Crystals of space group R3m: densities of states near the Fermi level

Calculated with r2SCAN+rVV10 in VASP, the densities of states near the Fermi level of 19 crystals of space group R3m are collected in the table below. Before these calculations, all structures were relaxed with PBE. The column of mean atomic mass needs no calculation, since it follows from the formula.

| crystal | mean atomic mass (u) | DOS within 0.2 eV of the Fermi level (states/eV per atom) |
|---|---|---|
| AgPtRh3 | 122 | 1.43 |
| AgPtIr3 | 176 | 1.14 |
| VWPC | 69 | 0.50 |
| NbSiC2 | 36 | 0.44 |
| AlInSbAs | 85 | 0.44 |
| InAu2SnSb2 | 145 | 0.42 |
| SnPbBiP | 141 | 0.39 |
| RuBiO3 | 72 | 0.33 |
| InBSbAs | 81 | 0.32 |
| CuSbTe2 | 110 | 0.32 |
| Al4SiC2 | 23 | 0.29 |
| SiSn5Pb4 | 145 | 0.20 |
| Hg2BiCl | 161 | 0.18 |
| Hg2AsCl | 128 | 0.15 |
| In2BiP | 117 | 0.13 |
| MnBiO3 | 62 | 0.12 |
| SiGe2C | 46 | 0.09 |
| Si3Ge2Sn5 | 82 | 0.09 |
| Ge3Sn | 84 | 0.05 |

For these crystals, knowing the density of states near the Fermi level says little about the mean atomic mass. At 1.43 states/eV per atom, the density of states near the Fermi level of AgPtRh3 is the highest in the set. That of Ge3Sn, 0.05 states/eV per atom, is the lowest.